### Mean nearest-neighbour distance, density of states near the Fermi level, surface energy and work function for a set of films with (10-10) faces that contain tellurium

Calculations with PBEsol in GPAW provided the mean nearest-neighbour distance, density of states near the Fermi level, surface energy and work function of the 10 films with (10-10) faces that contain tellurium in the table.

| crystal | crystal structure | film | mean nearest-neighbour distance (Å) | DOS within 0.2 eV of the Fermi level (states/eV per atom) | surface energy (J/m²) | work function (eV) |
|---|---|---|---|---|---|---|
| CsTaTe3(10-10) | P6_3/mmc | 6.9 Å | 2.98 | 0.374 | 0.108 | 3.786 |
| ScTe(10-10) | NiAs type | 7.0 Å | 2.85 | 0.682 | 0.680 | 3.818 |
| CrTe(10-10) | NiAs type | 10.5 Å | 2.75 | 0.598 | 0.597 | 4.550 |
| PdTe(10-10) | NiAs type | 14.4 Å | 2.74 | 0.477 | 0.569 | 4.814 |
| PtTe2(10-10) | CdI2 type | 10.5 Å | 2.64 | 0.346 | 0.668 | 4.878 |
| CrPtTe4(10-10) | P-3m1 | 10.3 Å | 2.62 | 0.553 | 0.781 | 4.935 |
| MnNiTe2(10-10) | P-3m1 | 13.9 Å | 2.61 | 0.541 | 0.545 | 4.673 |
| CrFeTe2(10-10) | P-3m1 | 6.9 Å | 2.58 | 0.987 | 0.790 | 4.585 |
| NiTe(10-10) | NiAs type | 3.4 Å | 2.55 | 0.669 | 0.620 | 4.368 |
| CoTe(10-10) | NiAs type | 10.0 Å | 2.51 | 0.888 | 0.721 | 4.624 |

In general, the density of states near the Fermi level is higher where the surface energy is higher. Although the surface energy of PtTe2(10-10) (0.668 J/m²) is higher than that of MnNiTe2(10-10) (0.545 J/m²), the density of states near the Fermi level of PtTe2(10-10) (0.346 states/eV per atom) is lower than that of MnNiTe2(10-10) (0.541 states/eV per atom). The surface energy ranges from 0.108 J/m² for CsTaTe3(10-10) to 0.790 J/m² for CrFeTe2(10-10).